The following 8 crystals of space group I4_1/amd that contain oxygen are listed with their birefringence and transverse speed of sound, as calculated with PBEsol in the program VASP.

| crystal | birefringence, extraordinary less ordinary index | transverse speed of sound (km/s) |
|---|---|---|
| LaVO4 | 0.231 | 2.721 |
| NbBiO4 | 0.247 | 2.281 |
| CaCrO4 | 0.117 | 3.039 |
| LaPO4 | 0.117 | 2.813 |
| ScAsO4 | 0.179 | 4.051 |
| ScSbO4 | 0.239 | 2.691 |
| LuVO4 | 0.196 | 2.946 |
| ZrCO4 | 0.161 | 4.762 |

On the whole, the crystals whose birefringence is higher are those whose transverse speed of sound is lower. ScAsO4 and LaPO4 go against this tendency. The birefringence of ScAsO4 is higher (0.179 against 0.117), while its transverse speed of sound is higher: 4.051 km/s against 2.813 km/s.